**Calculated volume per atom and density of crystals that contain nitrogen**

This table gives the volume per atom and density of 12 crystals that contain nitrogen. The values come from SevenNet-0 calculations run in SevenNet 0.13.0. The mean atomic mass was taken from the formula, not from the calculations.

```
crystal   structure  volume per atom (Å³)  mean atomic mass (u)  density (g/cm³)
Ta2NbVN4       Amm2                10.640                  70.2            10.96
Nb8C7N        P-3m1                11.365                  52.6             7.68
Zr4CN3         R-3m                12.499                  52.4             6.96
Ga4InN5         R3m                12.556                  46.4             6.13
Sc2InN3        C2/c                11.952                  41.1             5.71
Al3As2N        Imm2                18.155                  40.8             3.73
KAgHN           R3m                16.949                  40.5             3.97
HfSi3CN3       P4mm                 9.540                  39.6             6.89
TiCrCN          R3m                 9.115                  31.5             5.73
YScAl2N4         C2                11.155                  30.5             4.54
YAl2BN4          Pm                12.295                  26.2             3.54
ScAl4BN6       P3m1                10.449                  20.6             3.28
```

The highest density in the table belongs to Ta2NbVN4, at 10.96 g/cm³. The lowest belongs to ScAl4BN6, at 3.28 g/cm³. The mean atomic mass and the density tend to rise together. Where the mean atomic mass is higher, the density is mostly higher too.

Sc2InN3 and HfSi3CN3 form an exception. The mean atomic mass of Sc2InN3 is 41.1 u, against 39.6 u for HfSi3CN3. The density of Sc2InN3 is 5.71 g/cm³, which is lower than the 6.89 g/cm³ of HfSi3CN3. Sc2InN3 is less dense than HfSi3CN3. Its atoms are heavier. Each atom of Sc2InN3 occupies 11.952 Å³, each atom of HfSi3CN3 only 9.540 Å³. That difference in volume explains the density fully. A mean density of 3.77 g/cm³ holds for the 4 crystals that contain aluminium. The remaining crystals give a mean of 6.75 g/cm³.